Every value in the table below is a calculated one: the unnamed code was used with r2SCAN+SOC to obtain the effective electron mass and mean nearest-neighbour distance of 7 crystals of 5 elements.

| crystal | structure | electron mass (mₑ) | mean nearest-neighbour distance (Å) |
|---|---|---|---|
| MgCuAgSiSe4 | I-4 | 0.16 | 2.393 |
| BaSrHfSnO6 | Pmmm | 0.37 | 2.224 |
| CaCu2SiSeS3 | Cm | 0.38 | 2.264 |
| BeCu2SiSeS3 | Cm | 0.42 | 2.194 |
| Cd2SiGeAs2P2 | C2 | 0.10 | 2.378 |
| ZnCu2SiSeS3 | Cm | 0.21 | 2.228 |
| Zn3In3As2PTe3 | Cm | 0.06 | 2.503 |

If you sort the table by effective electron mass, you will find that a larger effective electron mass generally means a smaller mean nearest-neighbour distance. Not every pair follows this pattern. Compare MgCuAgSiSe4 and Cd2SiGeAs2P2: MgCuAgSiSe4 has the larger effective electron mass, 0.16 mₑ to 0.10 mₑ, and still its mean nearest-neighbour distance, 2.393 Å, is larger than the 2.378 Å of Cd2SiGeAs2P2. It helps to split the table in two. Of the crystals, 3 contain sulfur, and their mean effective electron mass is 0.34 mₑ, whereas the other crystals have a mean of 0.17 mₑ. The effective electron mass ranges from 0.06 mₑ for Zn3In3As2PTe3 up to 0.42 mₑ for BeCu2SiSeS3.